What follows is a table of 12 crystals of space group I4/mmm, each given with its density, maximum zone-centre phonon frequency without LO shift and minimum optical phonon frequency. None of these figures was measured: they come from calculations with PBEsol, carried out in GPAW.

| crystal | density (g/cm³) | max. phonon at Γ, no LO shift (cm⁻¹) | min. optical phonon at Γ (cm⁻¹) |
|---|---|---|---|
| PdIr2 | 19.08 | 195.42 | 128.16 |
| Al2Mo | 5.49 | 316.87 | 247.96 |
| NbSi2 | 5.69 | 337.42 | 269.77 |
| CdAg2 | 10.34 | 137.11 | 127.02 |
| Al2Cu | 4.53 | 277.90 | 165.57 |
| Sc2InN3 | 5.88 | 574.99 | 133.22 |
| Cs2RbI3 | 3.78 | 70.11 | 16.76 |
| ZrCo2Si2 | 6.67 | 519.69 | 173.53 |
| Ca2PbN2 | 6.13 | 516.46 | -44.39 |
| ZrTi2Si2 | 4.96 | 511.92 | 168.00 |
| ZrPb3 | 11.43 | 127.42 | 45.32 |
| Cs2PdI6 | 5.33 | 211.45 | 15.12 |

No consistent connection between density and minimum optical phonon frequency can be read from these values. The density ranges from 3.78 g/cm³ for Cs2RbI3 to 19.08 g/cm³ for PdIr2. Negative numbers in this table of phonon frequencies represent imaginary frequencies. Their appearance tells us that the structure is not stable as it stands.